A comparison of formation energy and density across crystals of space group I4/mmm

This table summarises the formation energy and density of 14 crystals of space group I4/mmm. The values are not measured but were calculated with PET-OMat-S in UPET. It should be kept in mind that the mean atomic mass is determined by the formula, not by the calculations.

| crystal | formation energy (eV/atom) | density (g/cm³) | mean atomic mass (u) |
|---|---|---|---|
| Na2PdH4 | −0.2762 | 2.824 | 22 |
| YAl8Fe4 | −0.4337 | 4.617 | 41 |
| LiAg2BN2 | 0.1445 | 5.080 | 44 |
| GaSe | −0.3636 | 5.845 | 74 |
| LaNi2Si2 | −0.7808 | 6.350 | 62 |
| SrCu2Ge2 | −0.3690 | 6.355 | 72 |
| Zr3Ti2N5 | −1.7465 | 6.475 | 44 |
| Ti2Ag | −0.0798 | 6.510 | 68 |
| In3Sn | −0.0080 | 6.954 | 116 |
| InNi4Sn2Sb | 0.0922 | 8.086 | 89 |
| Fe2CoPd | 0.0313 | 9.063 | 69 |
| Co2NiMo2 | 0.1254 | 9.564 | 74 |
| Fe12CoNiPt2 | −0.0376 | 9.902 | 74 |
| Co2Ni5Pt | −0.0134 | 10.921 | 76 |

In general, the density increases with the mean atomic mass, although the correspondence is not strict. One departure concerns GaSe and Ti2Ag. With a mean atomic mass of 74 u, GaSe exceeds Ti2Ag (68 u), while its density, at 5.845 g/cm³, is lower than that of Ti2Ag, at 6.510 g/cm³. It may appear surprising that GaSe is less dense than Ti2Ag while having heavier atoms. The explanation lies in the volume per atom, which is 21.120 Å³ for GaSe and 17.310 Å³ for Ti2Ag. As density is mass over volume per atom, this difference fully accounts for the result. The comparison of In3Sn with Fe12CoNiPt2 likewise departs from the trend. Here In3Sn exhibits the higher mean atomic mass (116 u versus 74 u), yet its density of 6.954 g/cm³ is lower than the 9.902 g/cm³ found for Fe12CoNiPt2. Although the atoms of In3Sn are heavier, it is the less dense of the two, because they occupy more room: 27.651 Å³ per atom against 12.346 Å³ for Fe12CoNiPt2. Since density is the mean atomic mass divided by the volume per atom, this accounts for the difference entirely.